## Results for crystals of four elements: effective electron mass and minimum direct gap

This table holds calculated values of effective electron mass and minimum direct gap for 10 crystals of four elements. The calculations used MS2 and were run in GPAW. The crystal structures had been relaxed with r2SCAN before these calculations. No calculation was needed for the mean atomic mass, which follows from the formula.

| crystal | electron mass (mₑ) | minimum direct gap (eV) | mean atomic mass (u) |
|---|---|---|---|
| LuAlGa2S6 (R3) | 0.242 | 1.6 | 53.38 |
| LiScAg2Cl6 (Fm-3m) | 0.387 | 2.1 | 48.03 |
| GaB2SbP2 (P3m1) | 0.325 | 1.1 | 45.84 |
| AlGaIn2O6 (Cm) | 0.223 | 1.8 | 42.23 |
| AlInCu2O4 (C2/m) | 0.544 | 1.1 | 41.61 |
| TaNb2VO10 (Pm) | 1.965 | 2.0 | 41.26 |
| Sc2GaInO6 (R3) | 0.405 | 3.5 | 37.04 |
| Si2GeSnO8 (Imm2) | 0.304 | 3.1 | 31.29 |
| Sc2AlGaO6 (Cm) | 0.542 | 3.1 | 28.26 |
| NaLiMg2F6 (Amm2) | 0.566 | 7.6 | 19.25 |

The table shows a tendency for the minimum direct gap to drop as the mean atomic mass rises. Compare LiScAg2Cl6 and AlInCu2O4: the mean atomic mass is 48.03 u for LiScAg2Cl6 and 41.61 u for AlInCu2O4, while the minimum direct gap is 2.1 eV and 1.1 eV. Against the tendency, the minimum direct gap of LiScAg2Cl6 is larger.